### Calculated values of formation energy and density across crystals of space group P4/mmm that contain oxygen

What follows is a table of formation energy and density for 13 crystals of space group P4/mmm that contain oxygen, computed with VASP 6.6.1 at the PBEsol level.

```
crystal    formation energy (eV/atom)  density (g/cm³)
SrCaCd2O4                       −1.78              5.8
Cd2AgH3O                         0.12              6.4
HfCdSeO2                        −1.86              7.6
Sr2HfMnO6                       −2.89              6.8
Y2MgSnO6                        −2.55              5.8
CsScNb2O7                       −2.69              4.9
K3TaV2O9                        −2.37              5.2
Sr2HfNbO6                       −3.20              6.7
K3Bi2SbO9                       −1.30              6.3
WMoTe2O12                       −1.45              5.6
KScZr2O6                        −2.96              4.5
ZrSiGe2O6                       −1.95              5.1
Ba2TaBiO6                       −2.47              8.0
```

Among the crystals listed, the highest formation energy belongs to Cd2AgH3O (0.12 eV/atom) and the lowest formation energy to Sr2HfNbO6 (−3.20 eV/atom). The formation energies do not follow the densities in any clear way across this set. A close match in density does not imply a close match in formation energy, as the comparison of Cd2AgH3O and K3Bi2SbO9 shows: their densities are 6.4 g/cm³ and 6.3 g/cm³, their formation energies 0.12 eV/atom and −1.30 eV/atom.